# Mean nearest-neighbour distance and effective electron mass for crystals of four elements

For 12 crystals of four elements, the mean nearest-neighbour distance and effective electron mass were calculated with rSCAN in GPAW. The values are given below.

| crystal | structure | mean nearest-neighbour distance (Å) | electron mass (mₑ) |
|---|---|---|---|
| NaAgIBr | R3m | 2.98 | 0.268 |
| NaAgBrCl | R3m | 2.82 | 0.324 |
| Al2InSbAs2 | I-4m2 | 2.54 | 0.110 |
| AlGa2SbAs2 | I-4m2 | 2.50 | 0.066 |
| AlGaAsP | Pmm2 | 2.40 | 0.328 |
| AlGa2InP4 | Pm | 2.39 | 0.320 |
| Ba2ZrTiO6 | P4mm | 2.14 | 0.679 |
| Ba2MgWO6 | Fm-3m | 2.14 | 1.152 |
| ZrAl2PbO6 | I-42m | 1.99 | 0.971 |
| SrZrAl2O6 | I-42m | 1.98 | 1.279 |
| SrTiAl2O6 | R32 | 1.91 | 1.507 |
| ScAl2GaO6 | Cm | 1.82 | 0.421 |

Of all entries, the mean nearest-neighbour distance is largest for NaAgIBr, at 2.98 Å, and smallest for ScAl2GaO6, at 1.82 Å. As a rule, the mean nearest-neighbour distance falls as the effective electron mass rises in this table. Against the tendency, the mean nearest-neighbour distance of Ba2MgWO6 is larger than that of ScAl2GaO6 (2.14 Å against 1.82 Å), although Ba2MgWO6 has the larger effective electron mass (1.152 mₑ against 0.421 mₑ). An exception is also observed between NaAgIBr and AlGa2SbAs2. With effective electron mass values of 0.268 mₑ and 0.066 mₑ, the larger effective electron mass belongs to NaAgIBr. However, the mean nearest-neighbour distance of NaAgIBr (2.98 Å) is larger than that of AlGa2SbAs2 (2.50 Å).